Calculated mean nearest-neighbour distance and surface energy of films with (110) faces

The table below lists the mean nearest-neighbour distance and surface energy of 9 films with (110) faces. All values were calculated with PBEsol in VASP.

```
crystal        crystal structure    film  mean nearest-neighbour distance (Å)  surface energy (J/m²)
CdAg(110)              CsCl type   9.4 Å                                2.880                    0.9
Pd(110)                      fcc   5.5 Å                                2.675                    2.0
NbCoSn(110)         half-Heusler  10.4 Å                                2.471                    2.4
TiCoBi(110)         half-Heusler   8.4 Å                                2.400                    1.6
NiSi(110)                  P2_13   9.5 Å                                2.295                    1.3
InN(110)             zinc blende   5.3 Å                                2.088                    1.5
BAs(110)             zinc blende  11.8 Å                                2.042                    1.7
ZrAlMoN3(110)               I4mm   6.5 Å                                2.026                    1.4
Y2Si2O7(110)                C2/m  16.1 Å                                1.742                    1.0
```

The values in the table do not show any clear tendency linking the mean nearest-neighbour distance with the surface energy. The surface energy ranges from 0.9 J/m² for CdAg(110) to 2.4 J/m² for NbCoSn(110).